The table lists band gap and maximum atomic spin moment for 9 crystals that contain vanadium. I calculated every value with r2SCAN+rVV10, running VASP 6.6.1. These calculations start from structures that had already been relaxed with r2SCAN.

| crystal | structure | band gap (eV) | max. spin moment of an atom (μB) |
|---|---|---|---|
| NaV2O5 | Pmmn | 0.53 | 0.6 |
| NaV2O5 | Cmcm | 0.44 | 0.6 |
| VPbO3 | P4mm | 0.36 | 1.0 |
| MgVO3 | Cmcm | 1.73 | 1.0 |
| VSnO4 | Cmmm | 0.55 | 1.0 |
| VO2 | rutile | 0.00 | 1.1 |
| Ti2VWSe8 | Cmm2 | 0.00 | 1.9 |
| Hf2VWO8 | Cmmm | 0.00 | 2.3 |
| VAg3 | Cu3Au type | 0.00 | 2.8 |

On the whole, the maximum atomic spin moment falls as the band gap rises in this table. Against this, MgVO3 has a larger band gap than NaV2O5 (Cmcm) (1.73 eV against 0.44 eV), while its maximum atomic spin moment is larger: 1.0 μB against 0.6 μB.